Computed volume per atom, effective electron mass and formation energy of crystals that contain hydrogen

Covered here: 8 crystals that contain hydrogen, each with its volume per atom, effective electron mass and formation energy as calculated by PBE+D3 in CP2K 2026.2.

| crystal | structure | volume per atom (Å³) | electron mass (mₑ) | formation energy (eV/atom) |
|---|---|---|---|---|
| Cs3HI2 | P4/mmm | 57.97 | 0.54 | −1.19 |
| Li5PH2 | P4/mmm | 13.11 | 0.47 | −0.48 |
| K3HI2 | P4/mmm | 43.00 | 0.45 | −1.15 |
| AlGaH6 | Imma | 11.95 | 0.38 | 0.13 |
| Rb3HI2 | P4/mmm | 49.47 | 0.46 | −1.15 |
| LiAgH2 | R-3m | 10.27 | 0.17 | −0.11 |
| Na3HI2 | P4/mmm | 31.94 | 0.35 | −0.97 |
| LiAs2HO6 | R32 | 8.44 | 0.16 | −0.96 |

AlGaH6 has the highest formation energy in the table, at 0.13 eV/atom, and Cs3HI2 the lowest, at −1.19 eV/atom. Across the table, volume per atom mostly falls as formation energy increases, so a higher formation energy tends to mean a smaller volume per atom.

AlGaH6 and LiAs2HO6 run against this tendency: AlGaH6 has the higher formation energy of the two (0.13 eV/atom against −0.96 eV/atom), yet its volume per atom is larger (11.95 Å³ against 8.44 Å³). Of the entries, 4 contain iodine. Their mean formation energy is −1.11 eV/atom, against −0.35 eV/atom for the remainder. For Na3HI2 and LiAs2HO6, the formation energy hardly differs (−0.97 eV/atom against −0.96 eV/atom), while the volume per atom does (31.94 Å³ against 8.44 Å³).